This table summarises the band gaps of 10 crystals of space group Fm-3m that contain chlorine. The values are not measured but were calculated with PBE in VASP. The mean atomic mass given in the table is not a result of the calculations but follows directly from the formula.

| crystal | mean atomic mass (u) | band gap (eV) |
|---|---|---|
| CaPtCl6 | 56 | 1.16 |
| SeBr2Cl6 | 50 | 0.00 |
| LaScCl6 | 50 | 3.35 |
| YCu6ClO8 | 40 | 0.00 |
| RbK15Cl16 | 39 | 4.82 |
| MgCl6 | 34 | 0.00 |
| Ca2BeCl6 | 34 | 3.60 |
| Si3Cl | 30 | 0.00 |
| Al3Cl | 29 | 0.00 |
| PtH8N2Cl6 | 26 | 1.81 |

The band gap and the mean atomic mass show no discernible correlation here.